Take 14 crystals that contain zirconium. Their elastic constant C13 and volume per atom, as listed below, were obtained from PET-OMAD-S calculations in UPET.

```
crystal     structure  C13 (GPa)  volume per atom (Å³)
ZrTaV2Ge2        P4mm      101.0                 15.62
ZrNb3Al2C2       P3m1       95.5                 14.91
Zr3WN4          P-6m2      167.1                 11.22
ZrTa3Si4C8      I-4m2      148.4                 12.42
ZrTaGe2          R-3m      117.9                 18.57
ZrSi4C5           R3m       77.9                 11.44
Ba2ZrTiTe6      P-3m1       18.1                 31.42
ZrMoTe8          P422       11.2                 28.97
ZrMoN2          P-3m1      192.5                 10.83
Zr4Al2CN        P-3m1       71.9                 16.48
ZrHfTi2N4         R3m      183.9                 10.45
MgZr2BrN3      P4/mmm       50.5                 14.09
ZrMoN2         P4/mmm      126.6                 10.74
ZrHfCN         P4/mmm       91.0                 12.01
```

Put the elastic constant C13 next to the volume per atom. Where the elastic constant C13 is higher, the volume per atom is mostly smaller. Not every pair follows this. For ZrTaGe2, the elastic constant C13 is 117.9 GPa, above the 77.9 GPa of ZrSi4C5. But the volume per atom of ZrTaGe2 is 18.57 Å³, which is larger than the 11.44 Å³ of ZrSi4C5. Take the 7 crystals that contain nitrogen as one group. Their volume per atom averages 12.26 Å³. Everything else averages 19.05 Å³.